## Calculated surface energy and mean nearest-neighbour distance for films with (010) faces

In this exercise we look at 16 films with (010) faces. Their surface energy and mean nearest-neighbour distance were calculated with PBEsol, using CP2K 2026.2, and are listed in the table.

| crystal | crystal structure | film | surface energy (J/m²) | mean nearest-neighbour distance (Å) |
|---|---|---|---|---|
| AuSn4(010) | Ccce | 17.6 Å | 0.46 | 2.8812 |
| AlIn2As2P(010) | Imm2 | 12.5 Å | 0.56 | 2.5014 |
| In6SbAs5(010) | Cm | 6.5 Å | 0.56 | 2.6716 |
| VRuO4(010) | Cmmm | 6.6 Å | 0.70 | 1.8363 |
| Ta2O5(010) | Cmmm | 19.7 Å | 0.77 | 1.9199 |
| ZnCdO2(010) | Pmc2_1 | 18.0 Å | 0.85 | 2.0159 |
| YGe(010) | Cmcm | 21.5 Å | 1.07 | 2.8345 |
| GeSnN2(010) | Ima2 | 11.5 Å | 1.11 | 1.9542 |
| NiP(010) | Pbca | 10.3 Å | 1.14 | 2.2124 |
| PtGe2(010) | Pnnm | 6.2 Å | 1.26 | 2.4905 |
| TiGe2(010) | Fddd | 10.7 Å | 1.51 | 2.6179 |
| HfTiGe2(010) | P2_1/m | 5.7 Å | 1.68 | 2.5968 |
| TiPtSi2(010) | Pmn2_1 | 5.5 Å | 1.87 | 2.4952 |
| IrGeP(010) | Pmn2_1 | 10.8 Å | 2.28 | 2.3313 |
| NiPtSi2(010) | Pmc2_1 | 11.6 Å | 2.42 | 2.3169 |
| TaW(010) | Cmme | 6.9 Å | 3.21 | 2.7239 |

In this table, no clear link between the surface energy and the mean nearest-neighbour distance can be seen.